# Crystals that contain lead: formation energy and minimum direct gap

Calculations with PBE in VASP 6.6.1 gave the formation energy and minimum direct gap of 10 crystals that contain lead, which are listed in the table. Unlike the other columns, the mean atomic mass came directly from the formula of each crystal. Whether every crystal in this data set can be made was not shown by these calculations. Some are known only on paper.

```
crystal        structure  formation energy (eV/atom)  minimum direct gap (eV)  mean atomic mass (u)
SnPb6Te6Se           R3m                     -0.4145                      0.6                157.61
Tl2SnPbI6           P4/m                     -0.6811                      1.1                149.61
CdPb2Se3            Immm                     -0.5274                      1.1                127.29
BaPbO2            P4/mmm                     -1.7369                      0.8                 94.13
Ba2PbO4             Pbam                     -1.9748                      1.5                 77.98
Ba4Hf5PbO15       P4/mmm                     -3.2374                      3.5                 75.56
NaLaTi4Pb2O12      P-42m                     -2.6729                      1.8                 47.99
SrSc4PbO8           Amm2                     -3.0402                      2.8                 43.05
Si2Ge3PbN8            Pm                     -0.1021                      1.2                 42.38
Ca3PbF8            Pm-3m                     -3.5298                      5.7                 39.95
```

Where the minimum direct gap was larger, the formation energy was mostly lower. Not every pair followed it. Si2Ge3PbN8 had a larger minimum direct gap than BaPbO2 (1.2 eV against 0.8 eV), but a formation energy of -0.1021 eV/atom, which was higher than the -1.7369 eV/atom of BaPbO2. At the two ends of the range of formation energy stood Si2Ge3PbN8 with -0.1021 eV/atom and Ca3PbF8 with -3.5298 eV/atom. The mean formation energy was -2.5324 eV/atom for the 5 crystals that contain oxygen and -1.0510 eV/atom for the rest.